# A table of net spin moment per atom and density of states near the Fermi level for films with (100) faces

Using GPAW at the LDA level, the net spin moment per atom and density of states near the Fermi level were worked out for 12 films with (100) faces, as the table shows. All crystal structures had been relaxed beforehand using PBEsol.

| crystal | crystal structure | film | net moment per atom (μB) | DOS within 0.2 eV of the Fermi level (states/eV per atom) |
|---|---|---|---|---|
| Co3Pd2Ir(100) | – | 8 Å, Ir at the surface | 1.18 | 1.35 |
| CoPd(100) | – | 8 Å, Pd at the surface | 1.12 | 1.14 |
| InCo2Au(100) | – | 7 Å, Co at the surface | 0.86 | 1.69 |
| BaFe2AsP(100) | I4mm | 3.8 Å | 0.76 | 0.95 |
| CoCu(100) | C2/m | 16.2 Å | 0.76 | 0.94 |
| Ni2Pd(100) | Immm | 6.5 Å | 0.58 | 1.87 |
| Fe2TeSe(100) | Pmmn | 3.9 Å | 0.49 | 1.01 |
| CaFe2As2(100) | I4/mmm | 7.9 Å | 0.41 | 0.92 |
| AlFe2B2(100) | Cmmm | 7.2 Å | 0.30 | 0.73 |
| TiVSiGe(100) | – | 7 Å, V at the surface | 0.21 | 0.85 |
| Mo2SO3(100) | – | 9 Å, S at the surface | 0.20 | 0.73 |
| CaFe2P2(100) | I4/mmm | 5.7 Å | 0.11 | 0.89 |

The largest net spin moment per atom belonged to Co3Pd2Ir(100) (1.18 μB), the smallest to CaFe2P2(100) (0.11 μB). Broadly, the crystals with the larger net spin moments per atom were also those with the higher densities of states near the Fermi level. The tendency did not hold for CoPd(100) and Ni2Pd(100). Although CoPd(100) had the larger net spin moment per atom, 1.12 μB against 0.58 μB, its density of states near the Fermi level was lower (1.14 states/eV per atom against 1.87 states/eV per atom). The comparison of AlFe2B2(100) with CaFe2P2(100) turned up a further case. The net spin moment per atom of AlFe2B2(100) was larger (0.30 μB versus 0.11 μB), and yet the density of states near the Fermi level of AlFe2B2(100) was lower (0.73 states/eV per atom versus 0.89 states/eV per atom). Among the 4 crystals that contain cobalt, the net spin moment per atom averaged 0.98 μB, against 0.38 μB among the rest.